The table lists the Poisson's ratio, band gap and volume per atom of 11 crystals of space group Cm, calculated with r2SCAN+D3(BJ) in the unnamed plane-wave code.

| crystal | Poisson's ratio | band gap (eV) | volume per atom (Å³) |
|---|---|---|---|
| Hg3BiSbS2Cl8 | 0.325 | 3.132 | 26.61 |
| In4AsP3 | 0.291 | 0.825 | 26.05 |
| Al4AsP3 | 0.263 | 1.785 | 20.84 |
| Ti3TeS5 | 0.255 | 0.194 | 20.67 |
| TiSn2TeSeS4 | 0.243 | 0.000 | 24.51 |
| Ga4TeSe2S | 0.239 | 1.282 | 25.26 |
| Ga4Se3S | 0.237 | 1.578 | 23.78 |
| Ga4AsP3 | 0.234 | 1.765 | 20.56 |
| Ga4Te3S | 0.228 | 0.905 | 28.24 |
| Zr3Se5S | 0.217 | 0.702 | 25.10 |
| Hf3Se5S | 0.212 | 0.870 | 24.80 |

We find no clear pattern between the band gap and the Poisson's ratio in these crystals.